Calculated mean nearest-neighbour distance and density for crystals that contain tantalum

For 14 crystals that contain tantalum, the mean nearest-neighbour distance and density were calculated with PET-MAD-S 1.6 using UPET 0.3.1, and the results are collected in the table below. Note the mean atomic mass column: it comes straight from the formula rather than from the calculations.

\begin{tabular}{lrrrr}
\hline
crystal & structure & mean atomic mass (u) & mean nearest-neighbour distance (Å) & density (g/cm³) \\
\hline
TiTaCN & P4/mmm & 63.7 & 2.180 & 10.2 \\
TaPd3 & I4/mmm & 125.1 & 2.755 & 13.7 \\
Ba3SrTa2O9 & P-3m1 & 67.0 & 2.184 & 7.2 \\
TaNbW12 & Cmmm & 177.1 & 2.752 & 18.1 \\
Ta2VC3 & Immm & 74.8 & 2.162 & 11.9 \\
TaPO5 & P4/nmm & 41.7 & 1.609 & 5.8 \\
ZrTa3Nb2Sn2 & Pmm2 & 132.2 & 2.734 & 11.5 \\
TaNbAl4 & P2 & 63.6 & 2.698 & 6.4 \\
HfTa4C5 & C2/m & 96.2 & 2.233 & 14.1 \\
TaAlO4 & P-4m2 & 45.3 & 1.901 & 7.6 \\
Ta2MoCN2 & Pm & 83.0 & 2.072 & 12.1 \\
TaWSi4 & C2/m & 79.5 & 2.625 & 9.6 \\
TaNb2V3N6 & P31m & 50.3 & 1.916 & 7.1 \\
ZrHf2TaNbN5 & Imm2 & 79.2 & 2.217 & 11.5 \\
\hline
\end{tabular}

On the whole, the mean nearest-neighbour distance is larger where the mean atomic mass is higher. Ta2MoCN2 and TaNbAl4 go against this tendency. The mean atomic mass is higher for Ta2MoCN2 (83.0 u) than for TaNbAl4 (63.6 u), whereas the mean nearest-neighbour distance of Ta2MoCN2, 2.072 Å, is smaller than that of TaNbAl4, 2.698 Å. Of the crystals in the table, TaPd3 has the largest mean nearest-neighbour distance (2.755 Å) and TaPO5 the smallest mean nearest-neighbour distance (1.609 Å).